**On the volume per atom and density of crystals of space group Fmmm**

For 6 crystals of space group Fmmm, the volume per atom and density were calculated with PBE in the unnamed plane-wave code, and the results are collected in the following table. Unlike the other quantities, the mean atomic mass follows from the formula and is not a calculated result.

| crystal | volume per atom (Å³) | mean atomic mass (u) | density (g/cm³) |
|---|---|---|---|
| Ba | 63.4 | 137 | 3.60 |
| Y | 33.6 | 89 | 4.39 |
| GeSn2 | 25.1 | 103 | 6.84 |
| Si3F2 | 20.1 | 24 | 2.02 |
| MoSi4 | 16.2 | 42 | 4.26 |
| Mg2C | 15.0 | 20 | 2.23 |

The volume per atom ranges from 15.0 Å³ for Mg2C to 63.4 Å³ for Ba. As a rule, though not without exceptions, the crystals with the larger volumes per atom are also those with the higher mean atomic masses. An exception is provided by Y and GeSn2. The volume per atom is larger for Y, at 33.6 Å³ compared with 25.1 Å³, yet the mean atomic mass of Y is lower, at 89 u compared with 103 u.